# Calculated density, formation energy and mean nearest-neighbour distance of crystals that contain hydrogen

The table below lists the density, formation energy and mean nearest-neighbour distance of 9 crystals that contain hydrogen, all calculated with r2SCAN in the unnamed code.

```
crystal,structure,density (g/cm³),formation energy (eV/atom),mean nearest-neighbour distance (Å)
LiH2ClO,Cmcm,1.81,-1.476,1.43
NaCuH2O2,C2,2.99,-1.021,1.34
TiH2,I4/mmm,3.89,-0.550,1.91
KCaLuH6,P-6m2,4.04,-0.449,2.25
KLaZnH6,P3m1,4.11,-0.335,1.97
Na2PdH2,I4/mmm,3.64,-0.320,1.96
ZrHf2SnH8,R-3m,7.67,-0.264,2.03
Cd2NiH4,Cmmm,6.65,0.139,1.73
CuPb2H6,I4/mmm,8.16,0.393,1.99
```

If you sort by formation energy, you will see the density climb along with it for most of the crystals, though not for every one. An exception to watch for is Na2PdH2. Its formation energy of -0.320 eV/atom is above the -0.449 eV/atom of KCaLuH6, and still its density (3.64 g/cm³) is lower than that of KCaLuH6 (4.04 g/cm³). No crystal in the table has a formation energy above that of CuPb2H6 (0.393 eV/atom) or below that of LiH2ClO (-1.476 eV/atom).